# Crystals of three elements: density, mean nearest-neighbour distance and formation energy

The following table covers 16 crystals of three elements. The density, mean nearest-neighbour distance and formation energy given there were calculated in the unnamed code with HSE06. The mean atomic mass is simply derived from the formula and is not a calculated result.

```
crystal           density (g/cm³)  mean nearest-neighbour distance (Å)  mean atomic mass (u)  formation energy (eV/atom)
V4C3O (R-3m)                  6.0                                2.026                 31.98                     -0.8831
Mg3ZnSi2 (Pn-3m)              2.7                                2.702                 32.41                     -0.0935
BeCu3O4 (P-43m)               5.5                                1.743                 32.96                     -0.8214
ZrCoO3 (R-3)                  5.7                                2.039                 39.63                     -2.6878
ScInN2 (P3m1)                 5.6                                2.150                 46.95                     -0.8771
Zr4C3O (R-3m)                 6.8                                2.283                 52.12                     -1.4677
Hf2N2O (I4/mmm)               7.7                                2.022                 80.20                     -2.3049
CaAl2Te4 (P-42m)              3.9                                2.697                 86.35                     -0.8388
Hf4C3O (Cmmm)                12.9                                2.280                 95.75                     -1.4919
Ta3WN4 (P-6m2)               15.5                                2.202                 97.84                     -0.9783
CuPd2Sn (Pmmm)               10.6                                2.745                 98.77                     -0.4851
Hf4CN2 (I-4m2)               13.2                                2.237                107.71                     -1.3123
Hf5NbC3 (P31m)               11.7                                2.235                113.49                     -0.6998
GeSn4Te5 (I4)                 6.3                                2.965                118.55                     -0.2198
Sn5PbTe6 (C2/m)               6.7                                3.168                130.53                     -0.3045
Ti2TaW5 (I4/mmm)             15.5                                2.750                149.49                      0.0395
```

- The mean nearest-neighbour distance is largest for Sn5PbTe6 and smallest for BeCu3O4, at 3.168 Å and 1.743 Å.
- There is a general tendency for the mean nearest-neighbour distance to be larger where the mean atomic mass is higher.
- An exception can be seen in Ta3WN4, whose mean atomic mass (97.84 u) is higher than that of Mg3ZnSi2 (32.41 u), while its mean nearest-neighbour distance (2.202 Å) is smaller than that of Mg3ZnSi2 (2.702 Å).
- Another exception is Hf5NbC3, whose mean atomic mass of 113.49 u is higher than that of CaAl2Te4 (86.35 u), while its mean nearest-neighbour distance (2.235 Å) is nonetheless smaller than the value for CaAl2Te4 (2.697 Å).
- Although the mean atomic mass of V4C3O and that of Mg3ZnSi2 are almost equal, at 31.98 u and 32.41 u, their mean nearest-neighbour distance differs clearly: 2.026 Å against 2.702 Å.